### Effective electron masses for crystals of 5 elements

VASP calculations with PBE+rVV10L gave the effective electron masses of the 6 crystals of 5 elements tabulated below. Geometries come from a prior relaxation with PBE+D3(BJ). Unlike the other columns, the mean atomic mass comes from the formula alone.

\begin{tabular}{lrrr}
\hline
crystal & structure & electron mass (mₑ) & mean atomic mass (u) \\
\hline
Zr2TiSnN4Cl4 & Fmm2 & 0.66 & 46 \\
Al2AsPSe4S4 & P-4 & 1.03 & 50 \\
Al2AsPSe4S4 & P2 & 0.66 & 50 \\
Al3GaIn4Se4S4 & Pm & 0.17 & 66 \\
AlGaIn2Se2S2 & Pm & 0.15 & 69 \\
AlGa3In4Se4S4 & Pm & 0.13 & 71 \\
\hline
\end{tabular}

Mean atomic mass and effective electron mass tend to run opposite ways: a higher mean atomic mass mostly means a smaller effective electron mass. Al2AsPSe4S4 (P-4) and Zr2TiSnN4Cl4 run against the tendency. Al2AsPSe4S4 (P-4) has the higher mean atomic mass, 50 u against 46 u, yet the larger effective electron mass, 1.03 mₑ against 0.66 mₑ.